Here I collect 8 crystals that contain niobium together with their Young's modulus and bulk modulus. All values come from my own SevenNet-0 calculations in SevenNet.

```
crystal      structure  Young's modulus (GPa)  bulk modulus (GPa)
BaSr2Nb3O9       P-3m1                    185               170.6
Nb8C7N           P-3m1                    247               293.0
Nb4BTe2C         P-3m1                    140               146.4
TaNbAsP           Pmm2                    160               168.9
NbWC            P4/nmm                    217               273.0
Ti2TaNbCo12     I4/mmm                    160               194.6
Nb3CoPd2Ge3       Amm2                     93               153.5
Ta2NbSi6          C222                    170               169.0
```

At one end of the range in Young's modulus stands Nb8C7N with 247 GPa, at the other Nb3CoPd2Ge3 with 93 GPa. If I compare two crystals from the table, the one with the higher Young's modulus more often than not has the higher bulk modulus. Compare Ta2NbSi6 and Ti2TaNbCo12. The Young's modulus is 170 GPa for Ta2NbSi6 and 160 GPa for Ti2TaNbCo12, the bulk modulus 169.0 GPa and 194.6 GPa. Here the crystal with the higher Young's modulus has the lower bulk modulus, contrary to the trend. The 3 crystals that contain carbon have a mean Young's modulus of 201 GPa, the others one of 154 GPa.